### Crystals of space group P6_3/m: volume per atom and net spin moment per atom

For 9 crystals of space group P6_3/m, the volume per atom and net spin moment per atom given here were calculated with PBE, using VASP. The mean atomic mass is taken from the formula of each crystal, not from the calculations.

| crystal | mean atomic mass (u) | volume per atom (Å³) | net moment per atom (μB) |
|---|---|---|---|
| CeH3O3 | 27.31 | 10.1 | 0.1 |
| PrH3O3 | 27.42 | 9.9 | 0.3 |
| DyH3O3 | 30.50 | 9.0 | 0.7 |
| HfNi3B4 | 49.73 | 9.4 | 0.0 |
| Mg3Mn6Ge5 | 54.69 | 16.2 | 1.3 |
| TlFe3S3 | 66.87 | 19.1 | 0.9 |
| TlFe3Se3 | 86.98 | 20.8 | 0.9 |
| VPt3Si3B | 91.41 | 14.1 | 0.2 |
| TlFe3Te3 | 107.82 | 23.5 | 0.9 |

The mean atomic mass and the volume per atom tend to rise together: a higher mean atomic mass usually comes with a larger volume per atom. Not every pair follows the pattern. For DyH3O3 and CeH3O3, the mean atomic masses are 30.50 u and 27.31 u, so DyH3O3 has the higher mean atomic mass, yet the volumes per atom are 9.0 Å³ and 10.1 Å³, and the volume per atom of DyH3O3 is the smaller one. For TlFe3S3 19.1 Å³, TlFe3Se3 20.8 Å³, TlFe3Te3 23.5 Å³, where a single element moves down its group, the volume per atom rises from each crystal to the next.